The table below holds the band gap, effective electron mass and formation energy of 6 crystals that contain lanthanum, obtained from PBEsol calculations performed in SIESTA 5.4.2.

| crystal | band gap (eV) | electron mass (mₑ) | formation energy (eV/atom) |
|---|---|---|---|
| LaAgSe2 (P2_12_12_1) | 1.551 | 1.080 | -1.2201 |
| LaTlAsCl (R3m) | 1.677 | 1.457 | -1.3126 |
| RbLaAsCl (R3m) | 1.762 | 1.020 | -1.5949 |
| K2La2SiC3O12 (Pm) | 3.263 | 1.039 | -2.2977 |
| La2LuYO6 (P3m1) | 3.970 | 0.996 | -3.5698 |
| LaYScAlO6 (R3) | 4.513 | 1.638 | -3.6785 |

Among these crystals, the band gap of LaYScAlO6 is largest, at 4.513 eV. That of LaAgSe2 is smallest, at 1.551 eV. Each step up in band gap is a step down in formation energy, so the two orders are exact reverses. A mean band gap of 3.915 eV is found for the 3 crystals that contain oxygen, against 1.663 eV for all others. Whether each of these crystals can actually be made is not addressed by such calculations. Some are known only as hypothetical structures.